The mean nearest-neighbour distance and band gap of crystals of space group Cm that contain nitrogen from calculation

Here we turn to 12 crystals of space group Cm that contain nitrogen. Their mean nearest-neighbour distance and band gap, as listed in the table, come from calculations with r2SCAN+rVV10 performed in VASP 6.6.1.

| crystal | mean nearest-neighbour distance (Å) | band gap (eV) |
|---|---|---|
| Ga3In3Sb2N4 | 2.130 | 0.0 |
| TaNbN2 | 2.217 | 0.0 |
| B2PN | 1.615 | 0.0 |
| AlBAsN | 1.776 | 0.0 |
| Y2InBN4 | 1.806 | 0.5 |
| AlB2SbN2 | 1.656 | 0.5 |
| YSc4GaN6 | 2.194 | 0.8 |
| AlB2AsN2 | 1.606 | 1.6 |
| AlB2PN2 | 1.591 | 1.7 |
| Y2AlBN4 | 1.773 | 2.1 |
| Al3B4N7 | 1.521 | 3.4 |
| AlBN2 | 1.584 | 3.5 |

A larger mean nearest-neighbour distance generally goes along with a smaller band gap in this table. A comparison of YSc4GaN6 with B2PN runs the other way. With 2.194 Å against 1.615 Å, the mean nearest-neighbour distance of YSc4GaN6 is larger, while its band gap, 0.8 eV against 0.0 eV, is larger. Replacing one element by the next member below it in the same group, as in AlB2PN2 1.7 eV, AlB2AsN2 1.6 eV, AlB2SbN2 0.5 eV, lowers the band gap at every step. Some of the crystals considered here exist only on paper. The calculations say nothing about whether each can be made.